## Mean nearest-neighbour distance and elastic constant C11 of crystals of two elements

The table below lists the mean nearest-neighbour distance and elastic constant C11 of 15 crystals of two elements. All values were calculated with PET-MAD-S 1.6+D3(BJ) in UPET 0.3.1.

\begin{tabular}{lrrr}
\hline
crystal & structure & mean nearest-neighbour distance (Å) & C11 (GPa) \\
\hline
TaN & I4\_1md & 2.201 & 647.42 \\
HfO2 & P4\_2/nmc & 2.056 & 405.04 \\
GaN & wurtzite & 1.940 & 352.94 \\
MgF2 & fluorite & 2.122 & 314.52 \\
TaAs & I4\_1md & 2.599 & 291.85 \\
InN & wurtzite & 2.153 & 223.64 \\
CaF2 & fluorite & 2.352 & 148.40 \\
Mg2Si & antifluorite & 2.724 & 132.65 \\
SrF2 & fluorite & 2.501 & 128.73 \\
GaP & zinc blende & 2.347 & 126.01 \\
ZnS & zinc blende & 2.322 & 105.39 \\
ZnTe & wurtzite & 2.629 & 84.39 \\
MgTe & wurtzite & 2.782 & 53.34 \\
HgS & P3\_221 & 2.386 & 43.26 \\
AuI & P4\_2/ncm & 2.646 & 34.91 \\
\hline
\end{tabular}

- When the crystals are compared in pairs, the one with the larger mean nearest-neighbour distance usually has the lower elastic constant C11.
- An exception to this tendency is formed by TaAs and ZnS. The mean nearest-neighbour distance of TaAs is larger (2.599 Å against 2.322 Å), yet its elastic constant C11 (291.85 GPa) is higher than that of ZnS (105.39 GPa).
- A further exception is found for Mg2Si and HgS. The larger mean nearest-neighbour distance is held by Mg2Si (2.724 Å against 2.386 Å), yet its elastic constant C11 is higher: 132.65 GPa compared with 43.26 GPa for HgS.
- A mean elastic constant C11 of 408.00 GPa is found for the 3 crystals that contain nitrogen, and one of 155.71 GPa for all the others.